**Calculated density and mean nearest-neighbour distance for crystals of space group Pm-3m**

For 9 crystals of space group Pm-3m we calculated the density and mean nearest-neighbour distance with LAK, using VASP 6.6.1, and the results are collected in the table below. Unlike the other columns, the mean atomic mass comes straight from the chemical formula and was not calculated.

| crystal | density (g/cm³) | mean atomic mass (u) | mean nearest-neighbour distance (Å) |
|---|---|---|---|
| TiGa3N4 | 6.58 | 39.1 | 2.1453 |
| Li4ClF3 | 2.38 | 15.0 | 2.1873 |
| ZrHf3N4 | 11.90 | 85.3 | 2.2834 |
| Hf4BN3 | 12.95 | 95.8 | 2.3080 |
| LaPd3B | 8.68 | 93.8 | 2.4242 |
| Li4Cl3F | 2.14 | 19.1 | 2.4561 |
| Li4BrCl3 | 2.50 | 26.8 | 2.6088 |
| Al8Pt5Ru3 | 11.05 | 93.4 | 2.6290 |
| Mg3PbS4 | 4.05 | 51.0 | 2.7565 |

The mean nearest-neighbour distance is largest for Mg3PbS4 (2.7565 Å) and smallest for TiGa3N4 (2.1453 Å). Across this set, knowing the mean nearest-neighbour distance of a crystal says little about its mean atomic mass. Li4BrCl3 and Al8Pt5Ru3 have nearly the same mean nearest-neighbour distance (2.6088 Å and 2.6290 Å), yet their mean atomic mass differs clearly, 26.8 u against 93.4 u.